# Crystals that contain copper: calculated minimum direct gap, formation energy and volume per atom

Table 1 gives calculated values of minimum direct gap, formation energy and volume per atom for 11 crystals that contain copper. The calculations used PBEsol and were run in Quantum ESPRESSO 7.5. The mean atomic mass requires no calculation beyond the formula of each crystal.

\begin{tabular}{lrrrr}
\hline
crystal & minimum direct gap (eV) & mean atomic mass (u) & formation energy (eV/atom) & volume per atom (Å³) \\
\hline
CuAgSb2Se4 (Pmn2\_1) & 0.73 & 91.4 & -0.166 & 24.252 \\
NbCuO3 (Cc) & 1.22 & 40.9 & -1.960 & 10.791 \\
LiCuO (I4/mmm) & 1.75 & 28.8 & -1.210 & 11.092 \\
Y2ScCu3O6 (C2/m) & 2.47 & 42.5 & -2.417 & 14.158 \\
CaCdCu4Sn2S8 (P-42m) & 0.19 & 56.3 & -0.590 & 21.197 \\
Sc3GaCu4O8 (P-3m1) & 1.44 & 36.7 & -2.150 & 12.120 \\
ScCuW2O8 (P2) & 1.01 & 50.3 & -2.269 & 11.263 \\
AlGaCu2O4 (P-3m1) & 2.15 & 36.0 & -1.743 & 10.397 \\
ScAlCu2O4 (C2/m) & 2.04 & 32.9 & -2.226 & 11.255 \\
Rb2CuSbBr6 (P-3m1) & 1.49 & 83.6 & -1.122 & 31.181 \\
AlCo4CuSe8 (F-43m) & 0.43 & 68.4 & -0.399 & 17.701 \\
\hline
\end{tabular}

The data show a tendency for the volume per atom and the mean atomic mass to move together. A crystal with a larger volume per atom mostly has a higher mean atomic mass. The trend does not hold for LiCuO relative to AlGaCu2O4. The volume per atom is larger for LiCuO (11.092 Å³) than for AlGaCu2O4 (10.397 Å³). The mean atomic mass of LiCuO (28.8 u) is nonetheless lower than that of AlGaCu2O4 (36.0 u). Across the table, the volume per atom is largest for Rb2CuSbBr6 and smallest for AlGaCu2O4. The two values are 31.181 Å³ and 10.397 Å³.